**Mean nearest-neighbour distance and density of crystals of space group P-3m1**

Unnamed-code calculations with PBEsol give the mean nearest-neighbour distance and density of the 7 crystals of space group P-3m1 listed here.

\begin{tabular}{lrr}
\hline
crystal & mean nearest-neighbour distance (Å) & density (g/cm³) \\
\hline
MgZn2N2 & 2.0798 & 5.6 \\
CaMg2Te3 & 2.9854 & 4.7 \\
P2O3 & 1.6299 & 2.1 \\
HfAu2PbO4 & 2.0553 & 10.8 \\
Al3Ag2 & 2.5810 & 5.6 \\
CoAu5Sn6 & 2.7256 & 11.4 \\
TlIr2Si2 & 2.4059 & 12.7 \\
\hline
\end{tabular}

TlIr2Si2 has the highest density (12.7 g/cm³), P2O3 the lowest (2.1 g/cm³). Density and mean nearest-neighbour distance show no clear relation in this table.